### The minimum optical phonon frequency, formation energy and bulk modulus of crystals of two elements

The table below lists the minimum optical phonon frequency, formation energy and bulk modulus of 8 crystals of two elements, all calculated with LDA in the unnamed plane-wave code.

```
crystal   structure  min. optical phonon at Γ (cm⁻¹)  formation energy (eV/atom)  bulk modulus (GPa)
CsNa4          Immm                               49                       0.038                5.50
LiAg2          P2/m                               53                      -0.160               66.27
Al3Cd         P-6m2                               58                       0.057               78.97
MoPb2        P6_222                               51                       0.644              112.95
ZnAg         P4/mmm                              163                      -0.067              132.45
Al3Fe5         Cmmm                              149                      -0.341              227.47
AlFe7        I4/mmm                              190                      -0.110              228.37
NbPt3    Cu3Au type                              109                      -0.546              295.22
```

Of all the crystals here, AlFe7 has the highest minimum optical phonon frequency (190 cm⁻¹) and CsNa4 the lowest (49 cm⁻¹). The minimum optical phonon frequency generally follows the bulk modulus. Crystals with a higher bulk modulus mostly show a higher minimum optical phonon frequency, even if not all of them do. Not every crystal fits. NbPt3 has a bulk modulus of 295.22 GPa and ZnAg one of 132.45 GPa, so the bulk modulus of NbPt3 is higher. Yet the minimum optical phonon frequency of NbPt3 is lower: 109 cm⁻¹ against 163 cm⁻¹.